## Results for crystals of space group Cc that contain tellurium: calculated band gap and lattice parameter c

For each of 9 crystals of space group Cc that contain tellurium, the band gap and lattice parameter c given in the table were obtained from r2SCAN calculations carried out with VASP 6.6.1.

| crystal | band gap (eV) | c (Å) |
|---|---|---|
| MgCd2TeS2 | 1.8 | 7.354 |
| Cu2SnTe3 | 0.0 | 7.517 |
| SiGeSnTe6 | 0.5 | 7.276 |
| Ga2Te2Se | 1.6 | 7.191 |
| Ga2TeSeS | 2.2 | 7.212 |
| Ga2Te3 | 1.0 | 7.259 |
| Cu2HgSiTe3Se | 0.0 | 8.583 |
| AlGaTeSeS | 2.3 | 7.227 |
| Zn2Cd2SnTe5 | 1.4 | 7.599 |

Taking separately the 3 crystals that contain sulfur, one finds a mean band gap of 2.1 eV for them and of 0.8 eV for the rest. On the whole, a larger band gap is accompanied by a smaller lattice parameter c. An exception is MgCd2TeS2. Its band gap (1.8 eV) is larger than that of Ga2Te3 (1.0 eV), yet its lattice parameter c, 7.354 Å, is larger than the 7.259 Å of Ga2Te3.